# Calculated maximum zone-centre phonon frequency without LO shift, minimum optical phonon frequency and density for crystals that contain nickel

The maximum zone-centre phonon frequency without LO shift, minimum optical phonon frequency and density given below for 19 crystals that contain nickel come from calculations with PET-OMAD-S in UPET. The mean atomic mass listed in the table is taken from the formula rather than from the calculations.

| crystal | mean atomic mass (u) | max. phonon at Γ, no LO shift (cm⁻¹) | min. optical phonon at Γ (cm⁻¹) | density (g/cm³) |
|---|---|---|---|---|
| NbNiSi (half-Heusler) | 60 | 299.8 | 256.50 | 6.75 |
| NiB (Cmcm) | 35 | 769.8 | 210.39 | 7.35 |
| ZrNiSn (half-Heusler) | 90 | 227.4 | 196.92 | 7.99 |
| AlNi (R-3m) | 43 | 338.8 | 189.86 | 5.82 |
| AlNiCu (Imm2) | 50 | 306.0 | 170.27 | 7.05 |
| TaNi2 (I4/mmm) | 99 | 247.6 | 169.33 | 12.93 |
| NiS (R3m) | 45 | 385.1 | 160.16 | 5.71 |
| Ni2HN (P-4m2) | 33 | 1439.7 | 157.33 | 6.89 |
| Ni3O2 (R-3m) | 42 | 686.5 | 157.16 | 6.37 |
| Al3Ni5 (Cmmm) | 47 | 399.5 | 134.70 | 6.87 |
| HfNiRuSi2 (I-4m2) | 79 | 532.7 | 113.19 | 9.27 |
| NbNiRuSi2 (I-4m2) | 62 | 552.6 | 112.09 | 7.51 |
| NiPt2Ru (P4/mmm) | 137 | 223.0 | 108.51 | 16.90 |
| NiGe (Pnma) | 66 | 277.4 | 103.06 | 8.32 |
| Al4NiPt3 (R3) | 94 | 362.8 | 94.04 | 11.24 |
| NiPtSi2 (Pmc2_1) | 77 | 410.5 | 74.52 | 9.65 |
| NiSe (wurtzite) | 69 | 280.0 | 58.96 | 6.39 |
| BaNiSe3 (P6_3/mmc) | 87 | 253.1 | 35.99 | 6.30 |
| KYNiO3 (Imm2) | 39 | 583.2 | −88.87 | 5.12 |

On the whole, crystals with a higher maximum zone-centre phonon frequency without LO shift tend to have a lower mean atomic mass, although the trend is not without exceptions. A counterexample is HfNiRuSi2, whose maximum zone-centre phonon frequency without LO shift (532.7 cm⁻¹) is higher than that of AlNiCu (306.0 cm⁻¹) but whose mean atomic mass (79 u) is higher than the value for AlNiCu (50 u). NbNiRuSi2 and AlNi also go against the tendency: NbNiRuSi2 has the higher maximum zone-centre phonon frequency without LO shift (552.6 cm⁻¹ against 338.8 cm⁻¹), yet its mean atomic mass is higher than that of AlNi (62 u against 43 u). The maximum zone-centre phonon frequency without LO shift is highest for Ni2HN (1439.7 cm⁻¹) and lowest for NiPt2Ru (223.0 cm⁻¹).

For reading the phonon table, a negative frequency is the usual way of writing an imaginary one, and it tells us that the structure is not stable in the form considered here.